# Crystals of space group P-3m1 that contain sulfur: band gap, lattice parameter a and transverse speed of sound

Take 6 crystals of space group P-3m1 that contain sulfur. Their band gap, lattice parameter a and transverse speed of sound were worked out with r2SCAN in VASP, and that is what the table shows.

| crystal | band gap (eV) | a (Å) | transverse speed of sound (km/s) |
|---|---|---|---|
| Sn3SeS2 | 0.0 | 4.1595 | 2.417 |
| Cd3SeS2 | 0.3 | 3.9156 | 2.425 |
| SnPb2S3 | 0.3 | 4.1878 | 2.211 |
| Pb2SeS | 0.7 | 4.2962 | 1.987 |
| Hf2SN2 | 1.2 | 3.5691 | 3.030 |
| MgCdS2 | 1.9 | 3.7372 | 2.624 |

Sort the crystals by lattice parameter a and then by transverse speed of sound, and the second order is exactly the first one reversed, with no exceptions. Of the crystals here, 3 contain selenium. Their mean transverse speed of sound is 2.276 km/s, against 2.622 km/s for the others. Of all the crystals here, the transverse speed of sound is highest for Hf2SN2 (3.030 km/s) and lowest for Pb2SeS (1.987 km/s).